Crystals of three elements: refractive index at 589 nm with excitons and energy of the first bright exciton

Here are 16 crystals of three elements. We calculated their refractive index at 589 nm with excitons and energy of the first bright exciton with HSE06+BSE, using VASP. The structures weren't relaxed with the same method. That was done beforehand with HSE06.

```
crystal	refractive index at 589 nm, with excitons	first bright exciton (eV)
HfSiO4 (I4_1/amd)	2.0	6.6
ZrSiO4 (I4_1/amd)	2.0	5.8
MgZr2O5 (Cmcm)	2.0	5.5
Ca3Nb2O8 (C2/m)	2.0	4.9
SrWO4 (I4_1/a)	1.9	4.6
NbAlO4 (C2/m)	2.1	4.5
SiC2N4 (Pn-3m)	1.7	4.2
TiZnO3 (R3c)	2.3	4.2
SnSiO4 (I-4)	1.6	4.0
SiC3N4 (Pm)	2.4	4.0
YVO4 (I4_1/a)	2.3	3.9
AlCuO2 (R-3m)	2.5	3.6
K3SbO4 (P-43n)	1.8	3.6
YCuO2 (P6_3/mmc)	2.3	3.5
BiVO4 (I4_1/amd)	2.4	3.4
SnSiO4 (P321)	1.7	2.8
```

The refractive index at 589 nm with excitons doesn't tell you much about the energy of the first bright exciton here. They aren't related in any clear way.